For 7 crystals of space group Pn-3m, we calculated lattice parameter a, density, shear modulus and transverse speed of sound with PET-OMat-S as implemented in UPET, and the results are collected below.

\begin{tabular}{lrrrr}
\hline
crystal & a (Å) & density (g/cm³) & shear modulus (GPa) & transverse speed of sound (km/s) \\
\hline
Cd3Sb2 & 6.86 & 6.0 & 2 & 0.6 \\
Hg3As2 & 6.57 & 8.8 & 2 & 0.5 \\
Mg3CdGe2 & 6.47 & 4.1 & 25 & 2.5 \\
Mg3ZnSi2 & 6.26 & 2.6 & 38 & 3.8 \\
Co2SiGe3 & 5.59 & 6.9 & 46 & 2.6 \\
Co2Si3Ge & 5.45 & 5.6 & 63 & 3.4 \\
Na2O & 5.06 & 1.6 & 17 & 3.2 \\
\hline
\end{tabular}

The transverse speed of sound and the shear modulus tend to go up together: where the transverse speed of sound is higher, the shear modulus is mostly higher as well. The tendency does not hold for Mg3ZnSi2 compared with Co2SiGe3. Although the transverse speed of sound of Mg3ZnSi2 is higher, at 3.8 km/s against 2.6 km/s, its shear modulus of 38 GPa is lower than the 46 GPa of Co2SiGe3. Taking the 3 crystals that contain silicon on their own gives a mean shear modulus of 49 GPa, against 12 GPa for the others.